Calculated effective electron mass and band gap of crystals that contain nitrogen

The data set covers 9 crystals that contain nitrogen. Their effective electron mass and band gap are computed values, from optB88-vdW calculations run in CP2K 2026.2. The calculations use structures previously relaxed with a different method, PBEsol. Unlike the other columns, the mean atomic mass comes straight from the composition and involves no calculation of the crystal.

```
crystal            mean atomic mass (u)  electron mass (mₑ)  band gap (eV)
Mg2GeSnN4 (Pc)                       37               0.215           2.06
YGa2InN4 (R3m)                       50               0.254           0.92
AlN (wurtzite)                       20               0.318           4.43
Li3N (P6/mmm)                         9               0.330           1.24
Sr3CaZn2N4 (Amm2)                    49               0.356           0.88
Al3PN2 (Cmc2_1)                      23               0.387           2.63
Si3N4 (P6_3/m)                       20               0.500           4.35
P3N5 (Imm2)                          20               0.879           2.75
SrCa3Zn2N4 (Amm2)                    39               1.284           0.74
```

SrCa3Zn2N4 has the largest effective electron mass of all entries, at 1.284 mₑ. At the other end is Mg2GeSnN4, with 0.215 mₑ. No consistent link between effective electron mass and mean atomic mass is apparent in these data.